Values of mean nearest-neighbour distance, effective electron mass and maximum zone-centre phonon frequency without LO shift are given for 13 crystals of space group Cmmm. All were calculated with PBEsol in VASP 6.6.1.

```
crystal   mean nearest-neighbour distance (Å)  electron mass (mₑ)  max. phonon at Γ, no LO shift (cm⁻¹)
Mg3CdF8                                2.0112               0.560                                508.96
Mg6Te5Se                               2.8556               0.218                                220.03
YSc2InN4                               2.2994               0.277                                621.44
NbInO4                                 2.0013               0.623                                774.20
Na6ICl5                                2.7959               0.364                                247.66
TlBiI4                                 3.1074               0.286                                122.87
ScNbO4                                 1.9916               0.820                                794.85
MgBeC4                                 1.4913               0.390                               1956.24
TiSiO4                                 1.8259               0.813                                848.74
TlBiBr4                                2.9021               0.368                                156.75
TlBiCl4                                2.7600               0.492                                253.69
SiCO4                                  1.6299               0.441                                990.36
Sr3ZnO4                                2.3578               0.294                                486.57
```

A higher maximum zone-centre phonon frequency without LO shift mostly goes with a smaller mean nearest-neighbour distance in this set. The tendency does not hold in every case. Compare YSc2InN4 and Mg3CdF8: the former has the higher maximum zone-centre phonon frequency without LO shift (621.44 cm⁻¹ against 508.96 cm⁻¹), but its mean nearest-neighbour distance is larger (2.2994 Å against 2.0112 Å). The values TlBiCl4 253.69 cm⁻¹, TlBiBr4 156.75 cm⁻¹, TlBiI4 122.87 cm⁻¹ show a fall in maximum zone-centre phonon frequency without LO shift with each step down the group. Splitting the table into the 3 crystals that contain bismuth and the rest gives a mean maximum zone-centre phonon frequency without LO shift of 177.77 cm⁻¹ for the first group and 744.90 cm⁻¹ for the second. The highest maximum zone-centre phonon frequency without LO shift in the table belongs to MgBeC4 (1956.24 cm⁻¹), the lowest maximum zone-centre phonon frequency without LO shift to TlBiI4 (122.87 cm⁻¹).